**Computed band gaps for crystals that contain nitrogen**

We calculated the band gaps of 7 crystals that contain nitrogen with PW91, using GPAW, and collected the results in the table below. All structures had been relaxed with rev-vdW-DF2 before these calculations. No calculation was needed for the mean atomic mass. It is fixed by each formula. With PW91, band gaps usually come out smaller than in measurements.

| crystal | mean atomic mass (u) | band gap (eV) |
|---|---|---|
| B2PN (P-3m1) | 16.65 | 0.00 |
| Al2PN (P-3m1) | 24.74 | 0.00 |
| AlPN2 (C2/m) | 21.49 | 1.25 |
| GaN (P6_3/mmc) | 41.87 | 1.40 |
| AlB2N3 (Cm) | 15.10 | 2.76 |
| BN (P6_3/mmc) | 12.41 | 3.52 |
| BN (P-6m2) | 12.41 | 4.33 |

Where the mean atomic mass is higher, the band gap is usually smaller. GaN and B2PN run the other way. The mean atomic mass of GaN, at 41.87 u, is higher than the 16.65 u of B2PN, yet the band gap of GaN is larger, at 1.40 eV against 0.00 eV. Crystals that contain phosphorus (3 of them) average 0.42 eV in band gap, against 3.00 eV for the remainder.